The following table holds calculated Poisson's ratio, shear modulus and formation energy for 8 crystals that contain gallium. We run all calculations with MACE-MPA-0 in MACE 0.3.16.

\begin{tabular}{lrrr}
\hline
crystal & Poisson's ratio & shear modulus (GPa) & formation energy (eV/atom) \\
\hline
Mg5ZnAl3GaO12 (Cm) & 0.36 & 47.18 & -2.620 \\
NbGa2SbO8 (Cm) & 0.34 & 55.45 & -2.043 \\
Al3Ga2As4P (Imm2) & 0.30 & 36.63 & -0.451 \\
Al3Ga4InO12 (R3) & 0.30 & 93.46 & -2.360 \\
Ga2In2Sb3As (Amm2) & 0.30 & 21.21 & -0.153 \\
ScNbGa2 (Pmmm) & 0.29 & 56.91 & -0.418 \\
Ga4Co (Im-3m) & 0.27 & 47.10 & -0.202 \\
AlGaIn6Te7S (Cm) & 0.25 & 11.08 & -0.360 \\
\hline
\end{tabular}

Most crystals that have a higher Poisson's ratio show a lower formation energy. Compare Ga2In2Sb3As with ScNbGa2: Ga2In2Sb3As has the higher Poisson's ratio, 0.30 against 0.29, while its formation energy of −0.153 eV/atom is higher than the −0.418 eV/atom of ScNbGa2. Averaging the Poisson's ratio gives 0.33 over the 3 crystals that contain oxygen and 0.28 over the others. Of all crystals in the table, Mg5ZnAl3GaO12 has the highest Poisson's ratio (0.36) and AlGaIn6Te7S the lowest (0.25).